Computed maximum zone-centre phonon frequency without LO shift, elastic constant C33 and Young's modulus across crystals that contain calcium

For this exercise we computed the maximum zone-centre phonon frequency without LO shift, elastic constant C33 and Young's modulus of 18 crystals that contain calcium with PBEsol, using VASP 6.6.1, and collected the results in the following table. The calculations cannot tell us whether each of these crystals can be made, and a few of them exist only on paper.

| crystal | max. phonon at Γ, no LO shift (cm⁻¹) | C33 (GPa) | Young's modulus (GPa) |
|---|---|---|---|
| CaZnC2O6 (R-3) | 1412.58 | 114 | 107.03 |
| Ca3BPO3 (P6_3/mmc) | 1288.87 | 102 | 113.99 |
| CaGaGeH (P3m1) | 1187.46 | 70 | 102.68 |
| Ca2TiSiO6 (P4/mmm) | 839.39 | 385 | 325.28 |
| CaAlSbO (P6_3mc) | 755.72 | 89 | 82.90 |
| CaTiO3 (R-3) | 690.57 | 207 | 165.72 |
| CaSnO3 (R-3) | 600.95 | 173 | 150.97 |
| CaPbO3 (R-3) | 535.12 | 141 | 120.97 |
| SrCa3O4 (R-3m) | 515.14 | 207 | 181.12 |
| Ca2MgSbN (P4/mmm) | 451.61 | 137 | 130.96 |
| CaHfS3 (P3m1) | 366.87 | 74 | 63.19 |
| BaCaLi2Bi2 (P-3m1) | 349.71 | 57 | 62.85 |
| CaZnAsF (P4/nmm) | 307.56 | 92 | 85.45 |
| Ca2MgTe3 (P-3m1) | 244.28 | 73 | 64.49 |
| Ca2AsBr (R-3m) | 235.12 | 51 | 52.90 |
| CaPdTe (I4_1md) | 208.93 | 142 | 48.81 |
| CaAuSb (P6_3/mmc) | 196.85 | 59 | 73.86 |
| Ca3Bi2 (P-3m1) | 172.81 | 32 | 37.70 |

- There is a general tendency in the table for the maximum zone-centre phonon frequency without LO shift to increase as the Young's modulus increases.
- Not every pair follows the trend. Compare SrCa3O4 and CaZnC2O6: the Young's modulus is 181.12 GPa for SrCa3O4 and 107.03 GPa for CaZnC2O6, while the maximum zone-centre phonon frequency without LO shift is 515.14 cm⁻¹ and 1412.58 cm⁻¹, so here the maximum zone-centre phonon frequency without LO shift is lower for the crystal whose Young's modulus is higher.
- Another counterexample is found in Ca2MgSbN and CaAlSbO, since Ca2MgSbN has the higher Young's modulus of the two (130.96 GPa, compared with 82.90 GPa for CaAlSbO) and yet its maximum zone-centre phonon frequency without LO shift, 451.61 cm⁻¹, is lower than the 755.72 cm⁻¹ of CaAlSbO.
- The maximum zone-centre phonon frequency without LO shift ranges from 172.81 cm⁻¹ for Ca3Bi2 up to 1412.58 cm⁻¹ for CaZnC2O6.
- For the 8 crystals in the table that contain oxygen, the maximum zone-centre phonon frequency without LO shift averages 829.79 cm⁻¹. The other crystals have a mean maximum zone-centre phonon frequency without LO shift of 372.12 cm⁻¹.